Table of calculated maximum atomic spin moment and formation energy: crystals of space group R-3m that contain iron

Using VASP 6.6.1 with PBEsol, we calculated the maximum atomic spin moment and formation energy of 10 crystals of space group R-3m that contain iron. The table summarizes the values.

```
crystal     max. spin moment of an atom (μB)  formation energy (eV/atom)
FeNi2Pt2                                2.71                      0.0088
Li3Fe3PdO8                              3.82                     -1.3394
Al2Fe5                                  2.31                     -0.2214
FeCo2Pd4                                2.87                      0.0634
Sc2Fe17C3                               2.32                     -0.0927
FeCo2Pt4                                2.85                     -0.0548
FeCo2Ni4                                2.41                      0.0050
In2Fe4Co                                2.42                      0.1192
ThFe3                                   2.19                     -0.0598
In2FeCu4W                               2.84                      0.3553
```

In this table, the maximum atomic spin moment and the formation energy show no clear relation to each other.